**Volume per atom, basal-plane lattice thermal conductivity at 300 K and formation energy for a set of crystals that contain arsenic**

With PET-MAD-S 1.6 in UPET 0.3.1, the volume per atom, basal-plane lattice thermal conductivity at 300 K and formation energy were calculated for 6 crystals that contain arsenic. The table collects the results.

```
crystal,volume per atom (Å³),basal-plane lattice thermal conductivity at 300 K (W/(m K)),formation energy (eV/atom)
GaAl3As4 (R3m),22.891,49.90,-0.572
Al2GaSbAs2 (P3m1),25.004,29.19,-0.414
Ga6SbAs3P2 (P3m1),22.895,24.47,-0.388
AlGa2InAs4 (P3m1),24.229,24.24,-0.440
Ga7Sb6As (R3m),28.027,23.51,-0.253
Ga7Sb2As4P (R3m),24.109,22.14,-0.362
```

As a tendency, formation energy drops as basal-plane lattice thermal conductivity at 300 K grows. Entries with a higher basal-plane lattice thermal conductivity at 300 K generally show a lower formation energy. Against this tendency, Al2GaSbAs2 has a higher basal-plane lattice thermal conductivity at 300 K than AlGa2InAs4 (29.19 W/(m K) against 24.24 W/(m K)) but a higher formation energy (−0.414 eV/atom against −0.440 eV/atom). A mean formation energy of −0.475 eV/atom is found for the 3 crystals that contain aluminium, and one of −0.334 eV/atom for all others.